Worked example on nitrogen vacancies in crystals that contain nitrogen: maximum shift of a host atom and outward shift of the neighbours

For this exercise, the maximum shift of a host atom and outward shift of the neighbours of 6 nitrogen vacancies in crystals that contain nitrogen were calculated with PET-OMat-S, using UPET 0.3.1, and collected in the table below.

```
crystal   crystal structure                                               defect  max. shift of a host atom (Å)  mean outward shift of neighbours (Å)
Si3Ge3N8                P-6  N vacancy (next to 2 Ge and 1 Si), cell of 27 atoms                           0.84                                 0.158
La3InN                Pm-3m                          N vacancy, cell of 39 atoms                           0.12                                 0.125
ZrHfCN               P4/mmm                          N vacancy, cell of 31 atoms                           0.08                                 0.068
Ga3AlN4                P3m1            N vacancy (site 2 of 4), cell of 31 atoms                           0.04                                -0.034
Ta2N                  P-31m            N vacancy (site 1 of 2), cell of 26 atoms                           0.01                                -0.010
AlN               rock salt                          N vacancy, cell of 31 atoms                           0.00                                 0.002
```

Of all entries, the N vacancy in Si3Ge3N8 had the largest maximum shift of a host atom (0.84 Å) and the N vacancy in AlN the smallest maximum shift of a host atom (0.00 Å). Crystals with a larger outward shift of the neighbours mostly had a larger maximum shift of a host atom as well, though the tendency was not strict. Comparing the N vacancy in AlN with the N vacancy in Ga3AlN4 gave a counterexample. The outward shift of the neighbours of the N vacancy in AlN, 0.002 Å, was larger than that of the N vacancy in Ga3AlN4, -0.034 Å, whereas its maximum shift of a host atom, 0.00 Å, was smaller than the 0.04 Å found for the N vacancy in Ga3AlN4.